**Crystals of space group P3m1 that contain nitrogen: lattice parameter c and shear modulus**

The following table gives calculated values for the lattice parameter c and shear modulus of 7 crystals of space group P3m1 that contain nitrogen. All values come from LDA calculations performed in SIESTA 5.4.2.

```
crystal   c (Å)  shear modulus (GPa)
AlBN2    4.6369                  160
B2PN     4.8388                  201
MgSiN2   5.2502                   84
MgGeN2   5.3591                   71
ScInN2   5.4052                   46
GaInN2   5.4725                   71
GaInAsN  6.1600                   40
```

A larger lattice parameter c is usually accompanied by a lower shear modulus in this table. Not every crystal fits. B2PN has a larger lattice parameter c than AlBN2 (4.8388 Å against 4.6369 Å), but a higher shear modulus (201 GPa against 160 GPa). At the upper end of the range of shear moduli stands B2PN with 201 GPa, and at the lower end GaInAsN with 40 GPa.